**Record of density of states near the Fermi level and net spin moment per atom for films with (111) faces**

Below: density of states near the Fermi level and net spin moment per atom for 14 films with (111) faces, as calculated with PBE in FLEUR. Structures used here came from an earlier relaxation with PBEsol.

```
crystal           crystal structure                     film  DOS within 0.2 eV of the Fermi level (states/eV per atom)  net moment per atom (μB)
Fe3Pt(111)               Cu3Au type                    4.2 Å                                                       1.23                       2.2
Fe(111)                         bcc                   10.5 Å                                                       1.15                       2.2
Fe3Ni(111)               Cu3Au type                    4.0 Å                                                       1.16                       2.2
GdPt3(111)               Cu3Au type                    9.4 Å                                                       0.91                       1.8
Fe3Ge(111)               Cu3Au type                    8.3 Å                                                       0.66                       1.7
Fe3Ni2Pt3(111)                    –   8 Å, Pt at the surface                                                       0.83                       1.3
Mn2Ni3Pd3(111)                    –   8 Å, Pd at the surface                                                       1.07                       1.2
FePd3(111)               Cu3Au type                    8.8 Å                                                       0.82                       1.1
AlCo3(111)               Cu3Au type                    8.1 Å                                                       1.33                       1.0
Fe3Pt3Ge2(111)                    –   8 Å, Pt at the surface                                                       0.65                       0.9
TiCo3(111)               Cu3Au type                    8.2 Å                                                       1.03                       0.7
Ni3Pt(111)               Cu3Au type                    4.2 Å                                                       1.66                       0.7
Ni3Cu(111)                        –   8 Å, Cu at the surface                                                       1.30                       0.4
La2MnGa3Cd3(111)                  –  10 Å, Cd at the surface                                                       0.97                       0.3
```

Averaged over the 7 crystals that contain iron, the net spin moment per atom was 1.7 μB, against 0.9 μB for the rest. No clear tendency linked the density of states near the Fermi level to the net spin moment per atom among these crystals.